Using SIESTA with PBE, minimum direct gaps were computed for 11 crystals that contain carbon, and these values make up the table below. Structural relaxation was not part of these runs: it had been done before with r2SCAN. The mean atomic mass is not a calculated result: it follows directly from the formula.

| crystal | structure | mean atomic mass (u) | minimum direct gap (eV) |
|---|---|---|---|
| Na2PtC2 | P-3m1 | 53.0 | 0.428 |
| SnC | zinc blende | 65.4 | 0.947 |
| SnC | P3m1 | 65.4 | 1.008 |
| ZrSiC2 | R3m | 35.8 | 1.010 |
| ZrGeC2 | R3m | 47.0 | 1.175 |
| Rb2PdC2 | P-3m1 | 60.3 | 1.714 |
| Si2GeC5 | Cm | 23.6 | 1.799 |
| Si2SnCO8 | Imm2 | 26.2 | 2.523 |
| SiC | P3m1 | 20.0 | 3.104 |
| SiC | wurtzite | 20.0 | 3.974 |
| Na2ScPCO7 | P2_1/m | 20.5 | 4.407 |

At the top of the range stands Na2ScPCO7, with a minimum direct gap of 4.407 eV. At the bottom stands Na2PtC2, with 0.428 eV. Minimum direct gap and mean atomic mass tend to move in opposite directions here, a larger minimum direct gap mostly coming with a lower mean atomic mass. Compare SnC (P3m1) with Na2PtC2. With 1.008 eV against 0.428 eV, SnC (P3m1) has the larger minimum direct gap, and still its mean atomic mass is higher: 65.4 u against 53.0 u. Rb2PdC2 and ZrSiC2 do not follow the tendency either. Here Rb2PdC2 has the larger minimum direct gap, at 1.714 eV against 1.010 eV for ZrSiC2, while its mean atomic mass is higher, with 60.3 u against 35.8 u. Both SnC (P3m1) and ZrSiC2 have close values of minimum direct gap (1.008 eV and 1.010 eV), yet SnC (P3m1) has a mean atomic mass of 65.4 u and ZrSiC2 one of 35.8 u.